## Computed density and volume per atom for crystals with the diamond structure

What follows is a set of 7 crystals with the diamond structure, with the density and volume per atom of each worked out by calculation with r2SCAN in the unnamed plane-wave code.

| crystal | density (g/cm³) | volume per atom (Å³) |
|---|---|---|
| Al | 1.6 | 27.4 |
| V | 4.3 | 19.9 |
| Sb | 4.8 | 41.8 |
| Ge | 5.3 | 22.8 |
| Co | 6.1 | 16.0 |
| Nb | 6.2 | 25.0 |
| Hf | 8.8 | 33.9 |

Of all the crystals here, Sb has the largest volume per atom, at 41.8 Å³, and Co the smallest volume per atom, at 16.0 Å³. There is no obvious pattern linking the volume per atom to the density in this set. Density follows directly from two numbers: the mean atomic mass and the volume per atom. Dividing the first, in u, by the second, in Å³, and multiplying by 1.6605 gives the density in g/cm³.